Table of minimum optical phonon frequency, Drude plasma energy and Fermi velocity, calculated with PBE in VASP, covering 7 crystals that contain germanium.

| crystal | min. optical phonon at Γ (cm⁻¹) | Drude plasma energy (eV) | mean Fermi velocity (×10⁵ m/s) |
|---|---|---|---|
| ZnAg2Ge (Heusler) | 79.11 | 6.867 | 10.0 |
| ZrTaGe2 (R-3m) | 119.69 | 4.113 | 4.4 |
| LiPd2Ge (Heusler) | 119.86 | 6.793 | 7.0 |
| ZrWGe2 (P-6m2) | 123.45 | 4.400 | 3.6 |
| HfTiGe2 (R-3m) | 147.12 | 2.388 | 3.9 |
| MoGe2 (I4/mmm) | 182.90 | 2.453 | 3.9 |
| WGe (WC type) | 212.28 | 3.489 | 4.8 |

The highest minimum optical phonon frequency in the table is that of WGe (212.28 cm⁻¹), the lowest that of ZnAg2Ge (79.11 cm⁻¹). The Drude plasma energy broadly runs against the minimum optical phonon frequency: a higher minimum optical phonon frequency usually comes with a lower Drude plasma energy.

The trend fails for WGe and HfTiGe2. Although the minimum optical phonon frequency of WGe is higher (212.28 cm⁻¹, against 147.12 cm⁻¹), its Drude plasma energy is higher, at 3.489 eV against 2.388 eV. Matching minimum optical phonon frequency does not mean matching Drude plasma energy here. ZrTaGe2 (119.69 cm⁻¹) has a Drude plasma energy of 4.113 eV, LiPd2Ge (119.86 cm⁻¹) one of 6.793 eV.